Let's start with the table. It has 6 barium-doped crystals, and the change in volume per atom, substitution energy and distance to the site's neighbours for each come from calculations with SevenNet-0 in SevenNet.

```
crystal  crystal structure                      defect  change in volume (%)  substitution energy (eV)  mean distance to neighbours (Å)
La2O3                 Ia-3  Ba-doped, cell of 40 atoms                   1.2                     3.305                            2.686
SrCuO2                Cmcm  Ba-doped, cell of 32 atoms                   2.0                     0.402                            2.741
KMgH3     cubic perovskite  Ba-doped, cell of 40 atoms                   0.2                    -1.104                            2.769
SrTiO3    cubic perovskite  Ba-doped, cell of 40 atoms                   0.9                     0.344                            2.835
SrPt3P              P4/nmm  Ba-doped, cell of 30 atoms                   1.9                     0.246                            3.418
KMgP                P4/nmm  Ba-doped, cell of 24 atoms                   0.6                    -0.973                            3.615
```

The substitution energy spans from -1.104 eV for Ba-doped KMgH3 up to 3.305 eV for Ba-doped La2O3. There's a tendency here. Where the substitution energy is higher, the change in volume per atom is usually larger as well.

If you compare Ba-doped La2O3 with Ba-doped SrCuO2, it goes against the trend. Ba-doped La2O3 has the higher substitution energy (3.305 eV against 0.402 eV), and still its change in volume per atom (1.2 %) is smaller than that of Ba-doped SrCuO2 (2.0 %). The 3 crystals that contain oxygen have a mean substitution energy of 1.350 eV, and the rest have one of -0.610 eV. All defects here carry no charge. Their energies assume that atoms are exchanged with the pure elements.